Table of longitudinal speed of sound, elastic constant C13, elastic constant C33 and minimum direct gap: crystals that contain selenium

Listed below are 9 crystals that contain selenium with their longitudinal speed of sound, elastic constant C13, elastic constant C33 and minimum direct gap. All values were calculated with PBE+D3, using SIESTA.

```
crystal     structure  longitudinal speed of sound (km/s)  C13 (GPa)  C33 (GPa)  minimum direct gap (eV)
K2Ag2TeSe        P4mm                                 2.8      19.26       43.0                     0.72
Li2Ag2TeSe       P4mm                                 3.0      25.78       48.5                     0.35
Na2Ag2TeSe       P4mm                                 3.3      29.31       61.5                     0.27
Ga2CdSe4          I-4                                 3.5      30.53       50.2                     1.40
Zn2TeSe          P3m1                                 3.8      29.86       97.6                     0.56
Cd2SeS            R3m                                 3.9      41.95       86.5                     0.82
Zn3CdSe4         P3m1                                 4.1      42.43      112.6                     1.00
ZnCdSeS          P3m1                                 4.2      49.89      120.2                     0.81
Mg2SeS            R3m                                 5.3      35.99       86.1                     2.78
```

Mg2SeS has the largest minimum direct gap in the table, at 2.78 eV, and Na2Ag2TeSe the smallest, at 0.27 eV. A larger minimum direct gap tends to go with a higher longitudinal speed of sound, though not in every case. One exception: Ga2CdSe4 has a larger minimum direct gap than ZnCdSeS, 1.40 eV against 0.81 eV, but a lower longitudinal speed of sound, 3.5 km/s against 4.2 km/s. The same holds for K2Ag2TeSe compared with Na2Ag2TeSe. The minimum direct gap of K2Ag2TeSe, 0.72 eV, is larger than the 0.27 eV of Na2Ag2TeSe, yet its longitudinal speed of sound, 2.8 km/s, is lower than 3.3 km/s. The 4 crystals that contain tellurium have a mean minimum direct gap of 0.47 eV. The others average 1.36 eV.